# Computed effective hole mass, effective electron mass and band gap of crystals that contain gallium

This page collects the effective hole mass, effective electron mass and band gap of 8 crystals that contain gallium, as calculated with PBEsol in GPAW. The geometries used here come from an earlier relaxation with r2SCAN. Unlike the other columns, the mean atomic mass comes straight from the formula rather than from the calculations.

```
crystal              hole mass (mₑ)  electron mass (mₑ)  mean atomic mass (u)  band gap (eV)
Al2Ga2SbAs2P (Aem2)            0.16               0.146                    62          0.679
AlGa2In2P5 (C222)              0.21               0.116                    55          1.281
YAlGa2N4 (I-4)                 1.69               0.252                    39          2.018
NbGaBr6 (R-3)                  1.26               0.444                    80          0.589
AlGa2As3 (Cc)                  0.15               0.060                    65          0.917
AlGaIn4As3P3 (Cm)              0.08               0.036                    73          0.295
Al2Ga4As5P (P1)                0.18               0.143                    62          1.068
Al2Ga2SbAs2P (Ama2)            0.17               0.146                    62          0.703
```

A higher mean atomic mass tends to go with a smaller band gap, although not in every case. This does not hold for AlGa2As3 and Al2Ga2SbAs2P (Aem2). The mean atomic mass of AlGa2As3 is higher (65 u against 62 u), but its band gap of 0.917 eV is larger than the 0.679 eV of Al2Ga2SbAs2P (Aem2).